# Table of minimum optical phonon frequency, maximum zone-centre phonon frequency without LO shift, density and band gap for crystals that contain sodium

The table below lists 10 crystals that contain sodium. For each crystal it gives the minimum optical phonon frequency, maximum zone-centre phonon frequency without LO shift, density and band gap. All values were calculated with PBEsol in VASP 6.6.1.

| crystal | structure | min. optical phonon at Γ (cm⁻¹) | max. phonon at Γ, no LO shift (cm⁻¹) | density (g/cm³) | band gap (eV) |
|---|---|---|---|---|---|
| Na2HCl | R-3m | 128 | 656 | 1.9 | 3.879 |
| Na3P | Fm-3m | 113 | 202 | 2.0 | 0.647 |
| NaLuC4 | Cm | 108 | 1878 | 4.5 | 2.093 |
| NaSrAs | P-62m | 88 | 217 | 3.9 | 0.868 |
| NaPt2 | cubic Laves | 73 | 247 | 13.1 | 0.000 |
| NaYAsBr | P4/mmm | 62 | 187 | 4.5 | 0.000 |
| NaAu2 | cubic Laves | 60 | 208 | 11.7 | 0.000 |
| NaMgCuTe2 | P-4m2 | 43 | 286 | 4.5 | 1.008 |
| NaIn2TlC2 | P-6m2 | 31 | 511 | 6.7 | 0.000 |
| Na3AgO2 | R-3m | -72 | 510 | 3.0 | 1.307 |

There is a tendency in the table. Crystals with a larger band gap generally show a lower density. It holds for most crystals, but not necessarily for all. The trend has exceptions, and NaLuC4 and Na3P are one example. NaLuC4 has a larger band gap than Na3P (2.093 eV versus 0.647 eV). Still, the density of NaLuC4 is higher (4.5 g/cm³ versus 2.0 g/cm³).

Check the table for negative phonon frequencies first. A negative number marks an imaginary frequency. If the table has one, the structure is not stable as it stands.